For 11 crystals that contain arsenic, the density, formation energy and volume per atom were calculated with vdW-DF-C09 in SIESTA and are given in the table. No calculation lies behind the mean atomic mass. The formula fixes it.

| crystal | mean atomic mass (u) | density (g/cm³) | formation energy (eV/atom) | volume per atom (Å³) |
|---|---|---|---|---|
| Cd3SbAs (Pm-3m) | 106.78 | 6.5 | 0.42 | 27.273 |
| GaIn3Sb2As2 (R3m) | 100.94 | 5.5 | -0.11 | 30.683 |
| In4SbAs3 (Amm2) | 100.73 | 5.5 | -0.13 | 30.287 |
| BaPd2As2 (P4/mmm) | 100.00 | 7.8 | -0.78 | 21.278 |
| GaIn3SbAs3 (Pm) | 95.09 | 5.4 | -0.14 | 29.012 |
| AlInSbAs (R3m) | 84.62 | 4.8 | -0.15 | 29.090 |
| In6SbAsP4 (C222) | 84.12 | 5.0 | -0.13 | 27.922 |
| GaIn4As3P2 (R3m) | 81.57 | 5.1 | -0.20 | 26.668 |
| NbAs2 (I4/mmm) | 80.92 | 8.0 | -0.40 | 16.865 |
| GaInAsP (Cm) | 72.61 | 4.9 | -0.23 | 24.602 |
| AlB3As2P2 (Cm) | 33.90 | 3.8 | -0.12 | 14.995 |

As a rule, a larger volume per atom goes with a higher mean atomic mass, though not in every case. AlInSbAs and Cd3SbAs do not fit. The volume per atom is larger for AlInSbAs (29.090 Å³ against 27.273 Å³), while the mean atomic mass of AlInSbAs is lower (84.62 u against 106.78 u). Volume per atom ranges from 14.995 Å³ for AlB3As2P2 to 30.683 Å³ for GaIn3Sb2As2.